Here are 13 crystals that contain platinum with their maximum zone-centre phonon frequency without LO shift and minimum optical phonon frequency. The values come from PET-OMat-S calculations run in UPET.

```
crystal,structure,"max. phonon at Γ, no LO shift (cm⁻¹)",min. optical phonon at Γ (cm⁻¹)
FePtB2,Amm2,602.59,141
FeNi3PtRu3,P-4m2,243.39,116
TiCuPtW,P4mm,252.58,106
FePt3,Cu3Au type,180.07,104
Al2CoNi2Pt,P4mm,324.68,104
ZnNiPt2,C2/m,233.55,103
ScAlCdPt,F-43m,263.25,93
Fe3Co3Ni5Pt,Pm,266.87,89
CoPt2Si6,I4/mmm,398.71,66
Fe3CoAg4Pt4,Pmm2,223.59,51
Zr2Ti2Pt3Si5,C2,416.26,36
Fe9Pd2Pt,Cmmm,269.74,-37
Fe3CoPt2,P3m1,250.85,-56
```

There's no clear trend linking the minimum optical phonon frequency to the maximum zone-centre phonon frequency without LO shift among these crystals. Of all the crystals listed, FePtB2 has the highest minimum optical phonon frequency and Fe3CoPt2 the lowest minimum optical phonon frequency: 141 cm⁻¹ and -56 cm⁻¹, respectively. One thing to keep in mind with these phonon frequencies: the negative ones stand for imaginary frequencies, which point to the structure being unstable in this form.